**Point defects in crystals that contain magnesium: computed maximum gap near the Fermi level and maximum atomic spin moment**

Below you will find maximum gap near the Fermi level and maximum atomic spin moment of 11 point defects in crystals that contain magnesium. The numbers come from r2SCAN calculations run in VASP 6.6.1. The crystal structures had been relaxed beforehand with PBEsol.

```
crystal	crystal structure	defect	max. gap near the Fermi level (eV)	max. spin moment of an atom (μB)
Mg2PCl	P-6m2	S-doped, cell of 32 atoms	1.76	0.06
MgZnTe2	P-4m2	Ga-doped, cell of 32 atoms	1.39	0.23
Mg2ZnCdO4	P3m1	Cd vacancy, cell of 31 atoms	1.53	0.47
Mg2TiO4	Imma	Mg-on-Ti antisite, cell of 28 atoms	2.77	0.30
RbMg2AsSe	I-4m2	As vacancy, −1% biaxial strain in the (001) plane, cell of 24 atoms	0.30	0.05
Mg2SiGeN4	Pc	Bi-doped, cell of 32 atoms	1.56	0.22
MgSiAs2	I-42d	Si-on-As antisite, cell of 32 atoms	0.77	0.20
MgCdSeS	P3m1	Cu-doped, cell of 36 atoms	1.74	0.37
CaMgC2O6	R-3	Mg vacancy, cell of 39 atoms	5.65	0.15
Mg2Ga3InO8	R-3m	Mg vacancy, cell of 27 atoms	2.97	0.44
CaMg4O5	R-3m	Ca vacancy, cell of 39 atoms	5.02	0.22
```

The Cd vacancy in Mg2ZnCdO4 comes out on top for maximum atomic spin moment with 0.47 μB, while the As vacancy in RbMg2AsSe sits at the bottom with 0.05 μB. We could not find any clear link between maximum atomic spin moment and maximum gap near the Fermi level in these results. The 5 crystals that contain oxygen have a mean maximum atomic spin moment of 0.32 μB, against 0.19 μB for the rest.